**Density and density of states near the Fermi level of crystals that contain silicon**

Density and density of states near the Fermi level, calculated with MS2 in VASP 6.6.1, for 16 crystals that contain silicon. Values are below.

| crystal | density (g/cm³) | DOS within 0.2 eV of the Fermi level (states/eV per atom) |
|---|---|---|
| Ti2TaPtSi4 (Pmmm) | 8.30 | 0.73 |
| NbWSiGe (Pmm2) | 9.95 | 0.52 |
| TiMo2Si2C5 (R3m) | 5.02 | 0.43 |
| TiV2Si2C5 (R3m) | 3.90 | 0.41 |
| TiW2Si2C5 (R3m) | 7.49 | 0.41 |
| SiGe (NiAs type) | 4.75 | 0.36 |
| TaMoSi (P-62m) | 11.18 | 0.34 |
| ZrTiSi4 (F222) | 4.56 | 0.34 |
| TaSiC2 (Pmm2) | 8.47 | 0.31 |
| TiWSi4 (F222) | 6.99 | 0.29 |
| Pd2Pt2Si3Ge (Pm) | 10.49 | 0.26 |
| NiSi (Pmmn) | 6.40 | 0.26 |
| Ni2Pt2Si3Ge (Pm) | 10.13 | 0.23 |
| OsSi (CsCl type) | 14.37 | 0.13 |
| SiGe2Pb (R3m) | 6.08 | 0.12 |
| Si4Ge4SnC (R3m) | 4.35 | 0.09 |

Sorting by density of states near the Fermi level says little about density here. Average density: 5.85 g/cm³ over the 5 crystals that contain carbon, 8.47 g/cm³ over all others.